For 7 rhenium-doped crystals that contain nitrogen, substitution energy, distance to the site's neighbours and change in volume per atom were calculated with PBEsol in the unnamed code and are given in the table.

```json
[
  {"crystal": "WN", "crystal structure": "WC type", "defect": "Re-doped, cell of 36 atoms", "substitution energy (eV)": 1.0, "mean distance to neighbours (Å)": 2.32, "change in volume (%)": 0.5},
  {"crystal": "MoN", "crystal structure": "P6_3mc", "defect": "Re-doped, cell of 32 atoms", "substitution energy (eV)": 1.4, "mean distance to neighbours (Å)": 2.15, "change in volume (%)": -0.1},
  {"crystal": "NbN", "crystal structure": "WC type", "defect": "Re-doped, cell of 36 atoms", "substitution energy (eV)": 2.9, "mean distance to neighbours (Å)": 2.18, "change in volume (%)": -0.6},
  {"crystal": "Ta3N5", "crystal structure": "Cmcm", "defect": "Re-doped, cell of 48 atoms", "substitution energy (eV)": 4.3, "mean distance to neighbours (Å)": 2.05, "change in volume (%)": -0.4},
  {"crystal": "HfN", "crystal structure": "rock salt", "defect": "Re-doped, cell of 32 atoms", "substitution energy (eV)": 4.9, "mean distance to neighbours (Å)": 2.24, "change in volume (%)": -1.0},
  {"crystal": "GaN", "crystal structure": "wurtzite", "defect": "Re-doped, cell of 36 atoms", "substitution energy (eV)": 5.2, "mean distance to neighbours (Å)": 2.01, "change in volume (%)": 1.1},
  {"crystal": "Si3N4", "crystal structure": "P31c", "defect": "Re-doped, cell of 28 atoms", "substitution energy (eV)": 5.8, "mean distance to neighbours (Å)": 1.95, "change in volume (%)": 2.9}
]
```

Of the crystals listed, Re-doped Si3N4 had the highest substitution energy, 5.8 eV, and Re-doped WN the lowest substitution energy, 1.0 eV. In most pairs of crystals, the one with the higher substitution energy had the smaller distance to the site's neighbours. Against this tendency, Re-doped HfN had a higher substitution energy than Re-doped MoN (4.9 eV and 1.4 eV) but a larger distance to the site's neighbours (2.24 Å and 2.15 Å). The defects are neutral, and their energies are for atoms exchanged with the pure elements.